For 18 crystals of four elements, the mean nearest-neighbour distance, density and effective electron mass were calculated with PBE in GPAW 26.7.0 and collected in the table below. Mean atomic masses were taken from the formulas, not from the calculations.

```
crystal	structure	mean atomic mass (u)	mean nearest-neighbour distance (Å)	density (g/cm³)	electron mass (mₑ)
KNaBr2F8	I422	31.16	2.070	3.014	1.231
ZnCdSi2O6	R3	33.00	1.859	5.135	0.322
Na6IBrO2	P4/mmm	37.67	2.519	3.062	0.289
ZrTiGe2O6	Fm-3m	38.03	2.130	4.941	0.284
Ba2CaTi3O9	Amm2	40.16	2.045	5.159	0.822
Na2YAuF6	Fm-3m	44.58	2.402	3.789	0.620
LaTi2TaO8	I-4m2	45.30	1.898	5.600	1.105
SiGeSn4O8	P3m1	50.25	1.964	4.983	1.057
Rb3KCl2F2	Pm	50.55	2.803	2.603	0.508
Ba2CaSn3O9	Amm2	54.32	2.207	6.373	0.166
BaZr2PbO6	Pmm2	62.30	2.193	6.893	0.694
BaSrHf2O6	P4/mmm	67.79	2.257	7.681	0.486
Zn2Cd3HgS6	P3m1	71.75	2.463	4.942	0.114
ZnCdSeS	P3m1	72.21	2.482	4.866	0.098
MgZn2CdSe4	Pm	72.92	2.520	4.689	0.108
ZnCd2HgS4	P3m1	77.38	2.490	5.202	0.096
NaAgIBr	R3m	84.42	2.972	4.766	0.249
Cs5AgSe2S	Cm	106.94	3.132	3.861	0.329
```

In most pairs of crystals, the one with the larger mean nearest-neighbour distance also had the higher mean atomic mass. An example that did not follow was Na6IBrO2 against BaZr2PbO6. The mean nearest-neighbour distance was 2.519 Å for Na6IBrO2 and 2.193 Å for BaZr2PbO6, yet the mean atomic mass of Na6IBrO2 (37.67 u) was lower than that of BaZr2PbO6 (62.30 u). Another exception was found for Rb3KCl2F2, which had a larger mean nearest-neighbour distance than Zn2Cd3HgS6 (2.803 Å and 2.463 Å) but a mean atomic mass that was lower (50.55 u and 71.75 u).

These calculations did not show whether all of these crystals can be made, and some of them exist only on paper.